For 15 point defects in crystals that contain silicon, the distance to the site's neighbours and change in volume per atom given below were obtained from r2SCAN calculations performed with VASP.

| crystal | crystal structure | defect | mean distance to neighbours (Å) | change in volume (%) |
|---|---|---|---|---|
| KAlSiO4 | P31c | 25% Ba | 2.95 | −0.2 |
| WSi2 | I4/mmm | 25% Ga | 2.65 | 3.0 |
| WMoSi4 | P2 | Ge-doped, cell of 36 atoms | 2.65 | 0.5 |
| Co3IrSi4 | R3 | Au-doped, cell of 32 atoms | 2.63 | 1.1 |
| Ti7Nb3Si6 | P-62m | 7.14% Ta | 2.63 | 0.4 |
| Si3Ge3Sn2 | P3m1 | 25% In | 2.60 | −0.4 |
| Co4Si3Ge | R3 | Zn-doped, cell of 32 atoms | 2.59 | 1.8 |
| SiGe4 | C2/m | 16.7% Ga | 2.42 | 0.5 |
| Si5Ge3 | Pm | P-doped, cell of 32 atoms | 2.36 | −0.7 |
| BeSiAs2 | I-42d | Ge-doped, cell of 32 atoms | 2.33 | 0.1 |
| NbSi2C3 | R3 | P-doped, cell of 24 atoms | 2.31 | 4.1 |
| Co2NiSi6 | P-3m1 | 25% Fe | 2.30 | 0.3 |
| Si2SnN4 | Pm | Sb-doped, cell of 28 atoms | 2.03 | 1.7 |
| Si6SnC7 | R3m | 5.56% Ga | 2.03 | 0.7 |
| Hf3Si3N8 | C2 | Ge-doped, cell of 28 atoms | 1.94 | 1.3 |

No clear relation between the change in volume per atom and the distance to the site's neighbours is apparent in these data. Of all entries, P-doped NbSi2C3 shows the largest change in volume per atom, 4.1 %, and P-doped Si5Ge3 the smallest, −0.7 %.